## Calculated density, mean nearest-neighbour distance and minimum direct gap for crystals of two elements

This entry collects density, mean nearest-neighbour distance and minimum direct gap of 13 crystals of two elements, each obtained with RPBE+D3 in GPAW.

| crystal | density (g/cm³) | mean nearest-neighbour distance (Å) | minimum direct gap (eV) |
|---|---|---|---|
| Li3P (P6_3/mmc) | 1.53 | 2.44 | 2.166 |
| BP (R-3m) | 2.94 | 1.87 | 2.485 |
| AlAs (wurtzite) | 3.64 | 2.47 | 1.815 |
| GaP (wurtzite) | 3.97 | 2.39 | 1.400 |
| GaP (zinc blende) | 3.97 | 2.39 | 1.682 |
| SiO2 (rutile) | 4.10 | 1.78 | 4.956 |
| Li3Bi (P6_3/mmc) | 4.68 | 2.74 | 1.063 |
| GaSe (P6_3/mmc) | 4.84 | 2.48 | 0.796 |
| GaSe (P6_3mc) | 4.85 | 2.48 | 0.784 |
| GaAs (wurtzite) | 5.08 | 2.48 | 0.356 |
| BAs (zinc blende) | 5.13 | 2.08 | 3.271 |
| ZnSe (wurtzite) | 5.24 | 2.46 | 1.486 |
| InSe (R3m) | 5.33 | 2.68 | 0.302 |

Crystals with a larger minimum direct gap mostly have a smaller mean nearest-neighbour distance, though not without exception. Compare AlAs with GaP (wurtzite): the minimum direct gap is 1.815 eV against 1.400 eV, while the mean nearest-neighbour distance is 2.47 Å against 2.39 Å, so the mean nearest-neighbour distance of AlAs is larger despite its larger minimum direct gap. For the 4 crystals that contain selenium, the mean minimum direct gap comes to 0.842 eV, while the other crystals give 2.133 eV.